### Computed ionisation energy, electron affinity and minimum direct gap for films with (100) faces

Calculated values, PBEsol+D3 in GPAW: ionisation energy, electron affinity and minimum direct gap for 7 films with (100) faces, one row per crystal. The crystal structures had been relaxed with PBE before these calculations.

| crystal | crystal structure | film | ionisation energy (eV) | electron affinity (eV) | minimum direct gap (eV) |
|---|---|---|---|---|---|
| BaS2(100) | Cmmm | 8.6 Å | 3.40 | 2.422 | 0.99 |
| In3AsP2(100) | I-4m2 | 4.3 Å | 5.22 | 3.539 | 1.68 |
| GaAlN2(100) | Pmn2_1 | 9.5 Å | 5.93 | 3.591 | 2.33 |
| In3Sb2As(100) | Imm2 | 9.2 Å | 4.61 | 3.830 | 0.78 |
| GaIn4As5(100) | Imm2 | 8.6 Å | 4.88 | 3.982 | 0.90 |
| Ga3Sb2P(100) | I-4m2 | 8.5 Å | 4.61 | 4.276 | 0.33 |
| GaAlP2(100) | P-4m2 | 9.7 Å | 5.55 | 4.588 | 1.29 |

I see a tendency for the ionisation energy to be higher where the minimum direct gap is larger. BaS2(100) and In3Sb2As(100) do not fit the trend: minimum direct gap 0.99 eV against 0.78 eV, yet ionisation energy 3.40 eV against 4.61 eV, so the ionisation energy of BaS2(100) is lower. The minimum direct gap of GaAlN2(100), 2.33 eV, is the largest minimum direct gap here, while that of Ga3Sb2P(100), 0.33 eV, is the smallest minimum direct gap.